# Crystals that contain oxygen: volume per atom and density

Here we look at 12 crystals that contain oxygen. Their volume per atom and density were calculated with MACE-MPA-0, using MACE, and are given in the table. Unlike the other columns, the mean atomic mass is taken from the formula and not from the calculations.

| crystal | structure | mean atomic mass (u) | volume per atom (Å³) | density (g/cm³) |
|---|---|---|---|---|
| Si3TeO8 | C2 | 28.32 | 16.44 | 2.86 |
| ZrWO5 | Amm2 | 50.72 | 14.97 | 5.63 |
| BaSc2SnO6 | P4/mmm | 44.19 | 14.15 | 5.19 |
| CdCuSeSO8 | Cm | 34.58 | 13.48 | 4.26 |
| InCuSnO4 | Imma | 51.58 | 13.30 | 6.44 |
| CaSc2ZrO6 | P2_1/c | 31.72 | 13.14 | 4.01 |
| MgPd4O8 | R-3m | 44.46 | 12.96 | 5.70 |
| NbSbO5 | Cc | 42.09 | 12.41 | 5.63 |
| Na2CO3 | C2/m | 17.66 | 12.25 | 2.39 |
| ScGa11Ge6O30 | P1 | 35.99 | 11.57 | 5.16 |
| La3Al2FeO9 | Cmmm | 44.70 | 11.47 | 6.47 |
| Li4NbCu3O8 | C2/m | 27.46 | 9.99 | 4.56 |

For these crystals, the mean atomic mass does not follow the volume per atom in any obvious way. Looking at the volume per atom, the two ends are Si3TeO8 (16.44 Å³) and Li4NbCu3O8 (9.99 Å³). If we only looked at the volume per atom, NbSbO5 and Na2CO3 would seem alike (12.41 Å³ and 12.25 Å³), but the mean atomic mass separates them clearly (42.09 u against 17.66 u).